The surface energy, ionisation energy, electron affinity and band gap of 20 films that contain phosphorus are given in the table below. None of these values is measured: each was calculated with PBEsol in the unnamed plane-wave code.

| crystal | crystal structure | film | surface energy (J/m²) | ionisation energy (eV) | electron affinity (eV) | band gap (eV) |
|---|---|---|---|---|---|---|
| Al2GaP3(11-20) | P3m1 | 9.7 Å | 1.0 | 5.596 | 4.7 | 0.888 |
| AlInP2(11-20) | P3m1 | 10.0 Å | 0.7 | 5.469 | 4.1 | 1.411 |
| AlGa3InP5(11-20) | R3m | 7.8 Å | 0.8 | 5.445 | 4.2 | 1.217 |
| AlIn4As2P3(11-20) | R3m | 4.2 Å | 0.5 | 5.405 | 3.7 | 1.732 |
| Al3GaP2N2(11-20) | P3m1 | 7.0 Å | 0.6 | 5.354 | 3.9 | 1.411 |
| Al3SbAsP(010) | Cm | 8.2 Å | 0.7 | 5.336 | 4.3 | 0.988 |
| Ga5AsP4(010) | Cm | 7.8 Å | 0.8 | 5.278 | 4.2 | 1.071 |
| In5P3N2(11-20) | R3m | 7.8 Å | 0.5 | 5.245 | 4.5 | 0.701 |
| NaPN2(110) | I-42d | 8.8 Å | 1.5 | 5.238 | 2.3 | 2.942 |
| In5As3P2(11-20) | R3m | 4.2 Å | 0.5 | 5.224 | 3.6 | 1.591 |
| In6PN5(10-10) | P31m | 5.5 Å | 1.4 | 5.165 | 4.4 | 0.746 |
| In5Sb2P3(100) | Imm2 | 4.3 Å | 0.5 | 5.162 | 3.7 | 1.452 |
| AlGaIn2As3P(010) | Cm | 6.2 Å | 0.7 | 5.144 | 4.8 | 0.362 |
| Na2PS3(110) | C2/m | 11.1 Å | 0.2 | 4.976 | 2.2 | 2.801 |
| HgP4(010) | P2_1/c | 10.4 Å | 0.6 | 4.949 | 4.5 | 0.477 |
| Ca2PN3(001) | Cmce | 16.8 Å | 1.2 | 4.250 | 1.6 | 2.690 |
| CaCuP(11-20) | P6_3/mmc | 6.0 Å | 1.3 | 4.155 | 3.6 | 0.506 |
| Sr2ZnAsP(100) | Cmc2_1 | 6.3 Å | 1.0 | 3.605 | 3.3 | 0.272 |
| SrCaCu2P2(11-20) | P-3m1 | 4.0 Å | 1.1 | 3.537 | 2.7 | 0.883 |
| K4ZnP2(11-20) | R-3m | 13.9 Å | 0.3 | 2.818 | 2.3 | 0.537 |

NaPN2(110) comes out with the highest surface energy in the table, 1.5 J/m², whilst Na2PS3(110) has the lowest surface energy, 0.2 J/m². No clear trend links the surface energy to the band gap in this set of results. Averaged over the 3 crystals that contain calcium, the surface energy is 1.2 J/m², compared with 0.7 J/m² for the rest.